Results for crystals of space group R-3m, volume per atom and band gap

I calculated the volume per atom and band gap of 9 crystals of space group R-3m with r2SCAN in VASP. The results are in the table.

| crystal | volume per atom (Å³) | band gap (eV) |
|---|---|---|
| YWH2 | 11.4 | 0.0 |
| MnO | 9.5 | 1.7 |
| Sr2TeSe | 34.2 | 2.2 |
| ScAgTe2 | 26.9 | 0.6 |
| Na2ICl | 27.7 | 3.9 |
| I | 37.5 | 0.0 |
| B6As | 9.2 | 2.9 |
| NiGe | 12.9 | 0.0 |
| Ag | 17.3 | 0.0 |

The volume per atom ranges from 9.2 Å³ for B6As to 37.5 Å³ for I. I see no clear link between the volume per atom and the band gap here.